**Crystals that contain barium: mean nearest-neighbour distance and formation energy**

We calculated the mean nearest-neighbour distance and formation energy of 18 crystals that contain barium with PBE, using GPAW 26.7.0. The table shows the results. Calculations of this kind cannot tell whether every crystal in this list can actually be made. Some are known only on paper.

```
crystal	structure	mean nearest-neighbour distance (Å)	formation energy (eV/atom)
BaCaZr2O6	Amm2	2.1610	-3.23
BaCaZr2O6	Cmmm	2.2152	-3.23
Ba3SrTaNbO9	P3m1	2.1812	-2.93
BaHf2SnO6	Amm2	2.1562	-2.87
BaBIF4	F-43m	1.9951	-2.84
BaSrMgWO6	F-43m	2.1412	-2.72
BaCl2	Pnma	3.1404	-2.60
BaSrTiRuO6	P4mm	2.1365	-2.43
BaZrSnPbO6	F-43m	2.2535	-2.34
BaPbCl2F2	R-3m	2.8382	-2.29
Ba2SI2	Ibam	3.2054	-1.96
BaPdO2	P4/mmm	2.2627	-1.51
BaPtGe	P2_13	2.7267	-0.89
Ba4BiAs	Cmcm	3.4855	-0.79
BaHg2SnSe4	I222	2.7334	-0.71
BaCd3Te4	Pm-3m	3.2280	-0.48
BaCaAl4Ga4	Cmmm	2.7788	-0.33
BaMg2	P6_3/mmc	3.4188	-0.09
```

Ba4BiAs has the largest mean nearest-neighbour distance in the table, 3.4855 Å, and BaBIF4 has the smallest, 1.9951 Å. The formation energy and the mean nearest-neighbour distance tend to rise together: a higher formation energy usually goes with a larger mean nearest-neighbour distance. BaSrTiRuO6 goes against this tendency: its formation energy is higher than that of BaCaZr2O6 (Cmmm) (-2.43 eV/atom against -3.23 eV/atom), yet its mean nearest-neighbour distance is smaller (2.1365 Å against 2.2152 Å).